## Band gaps for a set of crystals of space group R3m

Below are band gaps for 18 crystals of space group R3m. These are calculated values, obtained with HSE06 in VASP. All structures had first been relaxed using PBE. The atomic mass column is taken from the formula. It was not calculated.

| crystal | mean atomic mass (u) | band gap (eV) |
|---|---|---|
| ScAlN2 | 25 | 4.2 |
| ScZnGaO4 | 35 | 4.0 |
| BaSrTi2O6 | 42 | 3.8 |
| Na3SI | 46 | 3.5 |
| Mg2ZnCdO4 | 36 | 2.9 |
| Mg4CdSe5 | 60 | 2.6 |
| Mg5Te3Se2 | 66 | 2.6 |
| Cu3AgSO | 58 | 2.2 |
| BaYbPBr | 105 | 2.1 |
| KYTeS | 72 | 2.1 |
| ScAlSb2 | 79 | 1.5 |
| Y2ScAlN4 | 38 | 1.3 |
| CrCuS2 | 45 | 1.2 |
| Cd7Te5Se2 | 113 | 1.1 |
| Zn2Hg2TeSe2S | 106 | 0.7 |
| LiGaTe2 | 83 | 0.2 |
| Al2In3Sb2As3 | 87 | 0.0 |
| In5Bi3 | 150 | 0.0 |

The band gap and the mean atomic mass tend to move in opposite directions in this table. The tendency does not hold for Mg5Te3Se2 and Y2ScAlN4. Here Mg5Te3Se2 has the larger band gap, 2.6 eV against 1.3 eV, but a higher mean atomic mass, 66 u against 38 u. The mean band gap is 3.2 eV for crystals that contain oxygen, of which there are 4. For the rest it is 1.7 eV.